The table below lists the volume per atom and formation energy I have calculated so far for 14 crystals of space group P6_3/mmc, using PBEsol in VASP 6.6.1.

```
crystal   volume per atom (Å³)  formation energy (eV/atom)
LuYO3                    14.45                     −3.5896
YP                       27.04                     −1.3848
Hf4Al3C6                 11.80                     −0.7044
SrIn2                    28.69                     −0.5109
HfRe2                    16.81                     −0.3880
Ba3AgN                   32.47                     −0.3825
Mn2W                     12.01                     −0.1492
HgSn3                    25.52                      0.0076
Hf3Be                    18.21                      0.1078
BiTe                     40.12                      0.1287
SbTe                     37.30                      0.2281
AsTe                     30.70                      0.2900
MnOsSn                   15.97                      0.3785
LiC                      10.96                      2.1263
```

As far as these results go, there is no clear link between volume per atom and formation energy. Averaged over the 3 crystals that contain tellurium, the volume per atom is 36.04 Å³. For the rest it is 19.45 Å³. The volume per atom grows steadily along AsTe 30.70 Å³, SbTe 37.30 Å³, BiTe 40.12 Å³, where one element is replaced by the next one down its group.